Table of minimum direct gap, effective electron mass and effective hole mass for 10 crystals of space group P3m1. The calculations were done in GPAW 26.7.0 with LDA. Before these calculations, all structures had been relaxed with PBE+D3(BJ).

| crystal | minimum direct gap (eV) | electron mass (mₑ) | hole mass (mₑ) |
|---|---|---|---|
| GaInS2 | 0.7 | 0.14 | 0.2 |
| Al2Ga5InS8 | 1.3 | 0.61 | 0.5 |
| HfSn3Se6S2 | 0.8 | 0.49 | 1.3 |
| GeSn3Se4S4 | 0.4 | 0.43 | 0.8 |
| HfAsI | 1.7 | 0.49 | 1.0 |
| Hf2Sn2SeS7 | 1.0 | 0.42 | 0.6 |
| W4Te3Se5 | 1.0 | 0.47 | 1.1 |
| HgPb2I6 | 1.5 | 0.72 | 0.9 |
| W2TeS3 | 1.1 | 0.43 | 0.8 |
| CdPb2I6 | 1.9 | 0.57 | 0.8 |

CdPb2I6 comes out with the largest minimum direct gap, 1.9 eV. The smallest minimum direct gap belongs to GeSn3Se4S4, at 0.4 eV. In most cases the crystal with the larger effective electron mass also has the larger minimum direct gap.

Compare HfSn3Se6S2 with W2TeS3: effective electron mass is 0.49 mₑ and 0.43 mₑ, minimum direct gap is 0.8 eV and 1.1 eV. So HfSn3Se6S2 has the larger effective electron mass but the smaller minimum direct gap. Same story for Al2Ga5InS8 versus HfAsI. The effective electron mass of Al2Ga5InS8 is larger, 0.61 mₑ compared with 0.49 mₑ, but its minimum direct gap is smaller, at 1.3 eV against 1.7 eV for HfAsI. If we group the 3 crystals that contain iodine on their own, their minimum direct gap averages 1.7 eV. The others average 0.9 eV.